Young's modulus and band gap for a set of crystals that contain phosphorus

For 9 crystals that contain phosphorus, the Young's modulus and band gap given here were calculated with r2SCAN, using the unnamed plane-wave code.

| crystal | structure | Young's modulus (GPa) | band gap (eV) |
|---|---|---|---|
| AlPO4 | I-4 | 51 | 6.50 |
| AlInP2 | Cm | 107 | 1.90 |
| AlGaAsP | I2_12_12_1 | 125 | 1.79 |
| ZnSiP2 | I-42d | 148 | 1.55 |
| AlGa4InAs3P3 | P1 | 117 | 1.39 |
| Ti2InNi2P | R3m | 191 | 0.28 |
| AlGaPN | P222_1 | 186 | 0.00 |
| GaNi5P | P4/mmm | 258 | 0.00 |
| Ta2NbP3 | P-3m1 | 237 | 0.00 |

In general, a higher Young's modulus goes together with a smaller band gap in this set, although the relation is not strict. The tendency does not hold for AlGaAsP and AlGa4InAs3P3. With a Young's modulus of 125 GPa, AlGaAsP exceeds AlGa4InAs3P3 (117 GPa) in this respect, but its band gap of 1.79 eV is larger than that of AlGa4InAs3P3, which is 1.39 eV. A mean band gap of 2.32 eV is found for the 5 entries that contain aluminium, compared with 0.46 eV for the rest of the table.